Below are 11 crystals of three elements. The entropies at 298 K in the table come from PBEsol calculations run in VASP. The mean atomic mass column needs no calculation, since it is fixed by the formula.

```json
[
  {"crystal": "MgZn3O4 (P-43m)", "entropy at 298 K (J/(K·mol of atoms))": 20.65, "mean atomic mass (u)": 36},
  {"crystal": "CdSO4 (Cmcm)", "entropy at 298 K (J/(K·mol of atoms))": 20.87, "mean atomic mass (u)": 35},
  {"crystal": "Ni4Si5Ge3 (P-43m)", "entropy at 298 K (J/(K·mol of atoms))": 26.05, "mean atomic mass (u)": 49},
  {"crystal": "ZnCd2S3 (Imm2)", "entropy at 298 K (J/(K·mol of atoms))": 34.08, "mean atomic mass (u)": 64},
  {"crystal": "WTeS (F-43m)", "entropy at 298 K (J/(K·mol of atoms))": 34.35, "mean atomic mass (u)": 114},
  {"crystal": "Bi2TeO2 (I4/mmm)", "entropy at 298 K (J/(K·mol of atoms))": 36.13, "mean atomic mass (u)": 116},
  {"crystal": "Cu3AsSe4 (P-43m)", "entropy at 298 K (J/(K·mol of atoms))": 38.62, "mean atomic mass (u)": 73},
  {"crystal": "LiYTe2 (R-3m)", "entropy at 298 K (J/(K·mol of atoms))": 40.50, "mean atomic mass (u)": 88},
  {"crystal": "CdHg3S4 (Cm)", "entropy at 298 K (J/(K·mol of atoms))": 42.09, "mean atomic mass (u)": 105},
  {"crystal": "Sr4TeSe3 (Pm-3m)", "entropy at 298 K (J/(K·mol of atoms))": 42.48, "mean atomic mass (u)": 89},
  {"crystal": "CdPb2Se3 (P-3m1)", "entropy at 298 K (J/(K·mol of atoms))": 48.82, "mean atomic mass (u)": 127}
]
```

The extremes of the entropy at 298 K are CdPb2Se3 at 48.82 J/(K·mol of atoms) and MgZn3O4 at 20.65 J/(K·mol of atoms). There is a tendency for the entropy at 298 K to be higher where the mean atomic mass is higher. Compare WTeS with LiYTe2: at 114 u against 88 u, the mean atomic mass of WTeS is higher, while its entropy at 298 K of 34.35 J/(K·mol of atoms) is lower than the 40.50 J/(K·mol of atoms) of LiYTe2. The 3 crystals that contain oxygen have a mean entropy at 298 K of 25.88 J/(K·mol of atoms), against 38.37 J/(K·mol of atoms) for the rest.